**Calculated formation energy, lattice parameter c, lattice parameter b and mean nearest-neighbour distance of crystals of space group P2/m that contain carbon**

Listed below are 8 crystals of space group P2/m that contain carbon with their formation energy, lattice parameter c, lattice parameter b and mean nearest-neighbour distance. All values were computed with LDA using SIESTA.

```json
[
  {"crystal": "NbCrC", "formation energy (eV/atom)": -0.301, "c (Å)": 5.065, "b (Å)": 2.96, "mean nearest-neighbour distance (Å)": 2.004},
  {"crystal": "NbVC", "formation energy (eV/atom)": -0.521, "c (Å)": 5.094, "b (Å)": 3.02, "mean nearest-neighbour distance (Å)": 2.050},
  {"crystal": "TaVC2", "formation energy (eV/atom)": -0.617, "c (Å)": 7.406, "b (Å)": 3.02, "mean nearest-neighbour distance (Å)": 2.093},
  {"crystal": "TiTaC2", "formation energy (eV/atom)": -0.921, "c (Å)": 7.528, "b (Å)": 3.08, "mean nearest-neighbour distance (Å)": 2.151},
  {"crystal": "TaNbC", "formation energy (eV/atom)": -0.606, "c (Å)": 5.337, "b (Å)": 3.08, "mean nearest-neighbour distance (Å)": 2.165},
  {"crystal": "ZrNbC", "formation energy (eV/atom)": -0.590, "c (Å)": 5.447, "b (Å)": 3.23, "mean nearest-neighbour distance (Å)": 2.183},
  {"crystal": "HfTaC2", "formation energy (eV/atom)": -0.941, "c (Å)": 7.763, "b (Å)": 3.17, "mean nearest-neighbour distance (Å)": 2.227},
  {"crystal": "ZrTaC2", "formation energy (eV/atom)": -0.883, "c (Å)": 7.820, "b (Å)": 3.19, "mean nearest-neighbour distance (Å)": 2.237}
]
```

The lattice parameter c and the formation energy broadly move in opposite directions across the table. An exception is ZrNbC. With a larger lattice parameter c than TaNbC (5.447 Å and 5.337 Å), it has the higher formation energy (-0.590 eV/atom and -0.606 eV/atom).